This entry collects the mean nearest-neighbour distance, elastic constant C44 and elastic constant C12 of 13 crystals that contain cobalt. The values are results of PET-OMat-S calculations performed with UPET 0.3.1.

| crystal | structure | mean nearest-neighbour distance (Å) | C44 (GPa) | C12 (GPa) |
|---|---|---|---|---|
| CoSn | CsCl type | 2.73 | 17 | 103.57 |
| MnCo | CsCl type | 2.47 | 116 | 117.30 |
| Co4C | Pm-3m | 2.01 | 63 | 127.70 |
| VCoNiSi3 | R3m | 2.33 | 65 | 110.82 |
| Al2Co | CdI2 type | 2.46 | 47 | 102.79 |
| AlFe2Co | P4/mmm | 2.51 | 97 | 165.25 |
| CoPtRuSi6 | P3m1 | 2.37 | 49 | 115.28 |
| CoIr2Si6 | I4/mmm | 2.40 | 42 | 99.13 |
| LiInCo4Se8 | F-43m | 2.43 | 23 | 60.48 |
| Co3IrRu3 | P3m1 | 2.55 | 109 | 155.11 |
| Al7Co | P-6m2 | 2.68 | 1 | 73.02 |
| InCo | CsCl type | 2.71 | 73 | 106.36 |
| NaYCo4O8 | F-43m | 1.97 | 55 | 151.91 |

Comparison of the mean nearest-neighbour distance with the elastic constant C12 reveals no consistent tendency in either direction. With respect to mean nearest-neighbour distance, Al2Co and LiInCo4Se8 are almost alike, at 2.46 Å and 2.43 Å. With respect to elastic constant C12, they are not: 102.79 GPa against 60.48 GPa. The largest mean nearest-neighbour distance in the table belongs to CoSn (2.73 Å). The smallest is that of NaYCo4O8 (1.97 Å).